### Calculated Young's modulus, Poisson's ratio and formation energy of crystals of space group Cmmm that contain sulfur

I have now computed Young's modulus, Poisson's ratio and formation energy for 6 crystals of space group Cmmm that contain sulfur with PET-OMAD-S, running UPET, and the results are collected in the following table.

| crystal | Young's modulus (GPa) | Poisson's ratio | formation energy (eV/atom) |
|---|---|---|---|
| NaBiS2 | 65.8 | 0.247 | -0.771 |
| Mg2Cd2SeS3 | 102.0 | 0.269 | -0.954 |
| Pb3SeS2 | 62.7 | 0.298 | -0.535 |
| Mg2SnPbS4 | 73.9 | 0.306 | -0.872 |
| Cd2SnPbS4 | 67.8 | 0.322 | -0.487 |
| TiMoS4 | 102.6 | 0.333 | -0.889 |

I see a general tendency for a higher formation energy to go with a lower Young's modulus. The trend does not hold for Cd2SnPbS4 and NaBiS2. Although the formation energy of Cd2SnPbS4 is higher (-0.487 eV/atom compared with -0.771 eV/atom), its Young's modulus of 67.8 GPa is higher than the 65.8 GPa of NaBiS2. These results do not establish that all of the crystals can be made. Some of them exist so far only on paper.